Calculations with PBEsol in the unnamed plane-wave code gave formation energy and shear modulus for 8 crystals that contain tin, as tabulated below.

| crystal | structure | formation energy (eV/atom) | shear modulus (GPa) |
|---|---|---|---|
| K2GeSnSb2 | P3m1 | -0.28 | 15 |
| SnSiO4 | C222_1 | -2.08 | 16 |
| Cu2AgSn | Amm2 | 0.03 | 36 |
| ZnSi2SnO7 | C2 | -2.27 | 38 |
| Si9GeSn2 | P31m | 0.10 | 47 |
| Si4Sn | C2/m | 0.08 | 50 |
| InPd6Sn | Fm-3m | -0.50 | 53 |
| ZrHfSn | P-62m | -0.48 | 56 |

Formation energy is highest for Si9GeSn2 (0.10 eV/atom) and lowest for ZnSi2SnO7 (-2.27 eV/atom). Knowing formation energy gives no clear indication of shear modulus for these crystals.